PBEsol calculations in VASP 6.6.1 give the formation energy and minimum direct gap shown below for 10 crystals that contain oxygen.

| crystal | structure | formation energy (eV/atom) | minimum direct gap (eV) |
|---|---|---|---|
| BaCa3O4 | C2/m | −2.852 | 2.95 |
| BaHfAl2O6 | I-42m | −3.022 | 3.40 |
| NbVO5 | Cc | −2.539 | 2.13 |
| TaSbN2O | Fmmm | −0.885 | 0.32 |
| TiRuBi2O6 | R-3 | −1.653 | 0.63 |
| AlCuW2O8 | C2/c | −2.163 | 1.06 |
| SrTiO3 | I4/mcm | −3.286 | 1.93 |
| HfCu2WO6 | R-3 | −2.009 | 0.58 |
| ScTaSn2O6 | Fm-3m | −2.336 | 1.78 |
| Ca3Ti2SnO9 | P4/mmm | −2.863 | 2.37 |

Of all entries, TaSbN2O has the highest formation energy, at −0.885 eV/atom, and SrTiO3 the lowest, at −3.286 eV/atom. Where the formation energy is higher, the minimum direct gap is usually smaller. An exception: BaCa3O4 has the higher formation energy (−2.852 eV/atom against −3.286 eV/atom for SrTiO3) but a larger minimum direct gap (2.95 eV against 1.93 eV).